Minimum direct gap, electron affinity and ionisation energy of films with (010) faces

The minimum direct gap, electron affinity and ionisation energy below were calculated for 12 films with (010) faces with PBE, using VASP. All crystal structures had been relaxed with another method, PBEsol, before these runs.

```
crystal          crystal structure              film  minimum direct gap (eV)  electron affinity (eV)  ionisation energy (eV)
AlIn2Sb2P(010)                Imm2             8.8 Å                      0.4                    4.10                   4.507
Pb5Te2Se2S(010)                R3m             6.6 Å                      0.7                    3.97                   4.514
V2O5(010)                     Pmmn            17.5 Å                      1.5                    5.58                   6.616
Al2GaAs3(010)                 Imm2            12.1 Å                      1.6                    4.17                   5.153
ZnCdHgTe3(010)                Imm2             9.0 Å                      1.2                    3.85                   5.025
NaLiS2(010)                   C2/m             6.9 Å                      1.2                    3.57                   4.516
SiGe(010)                     Ama2  11.1 Å, H-capped                      1.1                    3.67                   4.764
ZnCdSe2(010)                    Cm            10.3 Å                      1.6                    4.04                   5.689
Ta2O5(010)                    Pmmn            19.5 Å                      2.0                    4.53                   5.562
HfTiO4(010)               P2_12_12             7.6 Å                      2.6                    3.85                   6.468
ZrHfO4(010)                     Pc            15.7 Å                      3.8                    3.48                   7.263
Si2Ge3Sn(010)                 Imm2  18.2 Å, H-capped                      0.5                    3.65                   4.152
```

The ionisation energy ranges from 4.152 eV for Si2Ge3Sn(010) to 7.263 eV for ZrHfO4(010). A higher ionisation energy tends to go with a larger minimum direct gap.

Compare V2O5(010) and Ta2O5(010): the ionisation energy of V2O5(010) is higher (6.616 eV against 5.562 eV), but its minimum direct gap is smaller (1.5 eV against 2.0 eV). Averaged over the 4 crystals that contain oxygen, the ionisation energy is 6.477 eV. For the others it is 4.790 eV.